Table: electron affinity, mean nearest-neighbour distance, band gap and surface energy for films that contain zinc

Here are the calculated electron affinity, mean nearest-neighbour distance, band gap and surface energy for 15 films that contain zinc, obtained with PBEsol in VASP.

```
crystal          crystal structure    film  electron affinity (eV)  mean nearest-neighbour distance (Å)  band gap (eV)  surface energy (J/m²)
LiZnN(110)            half-Heusler   6.9 Å                     2.4                                1.982            0.5                   1.08
NaZnP(100)                  P4/nmm   8.0 Å                     2.9                                2.561            0.7                   0.59
Zn5Te4Se(11-20)                R3m   4.2 Å                     3.0                                2.503            2.4                   0.27
HgZnTe2(11-20)                P3m1   4.4 Å                     3.4                                2.605            2.1                   0.17
ZnTe(10-10)               wurtzite   7.4 Å                     3.4                                2.562            1.8                   0.29
ZnAlSbTe(11-20)                R3m   4.3 Å                     3.5                                2.594            1.7                   0.41
ZnSi2SnO6(001)                C2/c   7.7 Å                     3.5                                1.700            2.8                   0.77
Zn2PI(11-20)                   R3m   8.1 Å                     3.5                                2.361            1.9                   0.33
MgZn2Se3(11-20)               P3m1   6.1 Å                     3.6                                2.419            2.2                   0.46
ZnSe(10-10)                 P6_3mc   3.5 Å                     3.7                                2.364            2.1                   0.33
ZnHgSe2(11-20)                 R3m   4.1 Å                     4.0                                2.430            1.7                   0.21
Zn2CdSeS2(100)                Imm2   7.9 Å                     4.0                                2.339            1.9                   0.41
ZnCdHgS3(11-20)               P3m1   4.0 Å                     4.0                                2.352            1.9                   0.28
ZnSiO3(001)                   C2/m  11.0 Å                     4.8                                1.770            2.9                   0.77
ZnSiP2(110)                  I-42d   5.7 Å                     5.3                                2.232            0.2                   0.98
```

Of the crystals in the table, LiZnN(110) has the highest surface energy, 1.08 J/m², and HgZnTe2(11-20) the lowest surface energy, 0.17 J/m². There is a tendency for the mean nearest-neighbour distance to be smaller in crystals whose surface energy is higher. An exception is NaZnP(100): its surface energy is higher than that of ZnCdHgS3(11-20) (0.59 J/m² against 0.28 J/m²), yet its mean nearest-neighbour distance is larger (2.561 Å against 2.352 Å). For the 3 crystals that contain silicon, the surface energy averages 0.84 J/m². The remaining crystals average 0.40 J/m².